Films with (11-20) faces and their calculated mean nearest-neighbour distance, ionisation energy, surface energy and band gap

The table below lists the mean nearest-neighbour distance, ionisation energy, surface energy and band gap of 9 films with (11-20) faces, all calculated with r2SCAN in the unnamed code.

| crystal | crystal structure | film | mean nearest-neighbour distance (Å) | ionisation energy (eV) | surface energy (J/m²) | band gap (eV) |
|---|---|---|---|---|---|---|
| Li2NbBiO6(11-20) | R-3 | 7.8 Å | 1.9327 | 7.358 | 1.17 | 1.55 |
| In2O3(11-20) | R-3c | 8.3 Å | 2.0919 | 6.818 | 1.50 | 1.14 |
| CdS(11-20) | wurtzite | 12.6 Å | 2.4992 | 6.341 | 0.43 | 2.09 |
| Zn2BeTeSe2(11-20) | P3m1 | 9.9 Å | 2.3374 | 5.822 | 0.42 | 2.45 |
| GaAlN2(11-20) | P3m1 | 4.8 Å | 1.8364 | 5.603 | 2.31 | 2.01 |
| Ga3InSb2As2(11-20) | P3m1 | 8.6 Å | 2.5180 | 5.098 | 0.37 | 1.29 |
| Mg3ZnO4(11-20) | R-3m | 7.5 Å | 2.0292 | 4.763 | 2.28 | 1.88 |
| CuScO2(11-20) | R-3m | 9.6 Å | 1.8720 | 4.276 | 1.19 | 2.59 |
| K2PtC2(11-20) | P-3m1 | 7.6 Å | 2.0288 | 2.607 | 0.46 | 0.47 |

- There is a general tendency for the mean nearest-neighbour distance to be smaller in crystals whose surface energy is higher.
- This is not without exceptions. In2O3(11-20), whose surface energy of 1.50 J/m² is higher than that of Li2NbBiO6(11-20) (1.17 J/m²), has a mean nearest-neighbour distance of 2.0919 Å, which is larger than the 1.9327 Å of Li2NbBiO6(11-20).
- Another case of this kind is found in Mg3ZnO4(11-20) and CuScO2(11-20). At 2.28 J/m², the surface energy of Mg3ZnO4(11-20) is higher than the 1.19 J/m² of CuScO2(11-20), but the mean nearest-neighbour distance of Mg3ZnO4(11-20), 2.0292 Å, is larger than the 1.8720 Å of CuScO2(11-20).